We calculate the density of states near the Fermi level and maximum atomic spin moment of 6 crystals of space group P4/mmm that contain platinum with WC, running FLEUR, and collect the results in this table. The calculations start from structures already relaxed with PBE. The calculations do not produce the mean atomic mass. We compute it from the formula.

| crystal | mean atomic mass (u) | DOS within 0.2 eV of the Fermi level (states/eV per atom) | max. spin moment of an atom (μB) |
|---|---|---|---|
| Fe6PtGe | 75 | 0.80 | 2.6 |
| CoPt | 127 | 1.15 | 1.9 |
| Ti6PdPt | 74 | 1.63 | 0.6 |
| Fe3Pt2 | 112 | 0.73 | 3.0 |
| MnFePt6 | 160 | 0.84 | 3.8 |
| Co2NiPt | 93 | 1.07 | 1.8 |

- The density of states near the Fermi level ranges from 0.73 states/eV per atom for Fe3Pt2 to 1.63 states/eV per atom for Ti6PdPt.
- A higher density of states near the Fermi level generally goes with a smaller maximum atomic spin moment in this table.
- The tendency does not hold for CoPt and Co2NiPt. Although CoPt has a higher density of states near the Fermi level (1.15 states/eV per atom, against 1.07 states/eV per atom for Co2NiPt), its maximum atomic spin moment of 1.9 μB is larger than the 1.8 μB of Co2NiPt.
- The mean density of states near the Fermi level is 0.79 states/eV per atom among the 3 crystals that contain iron and 1.28 states/eV per atom among the others.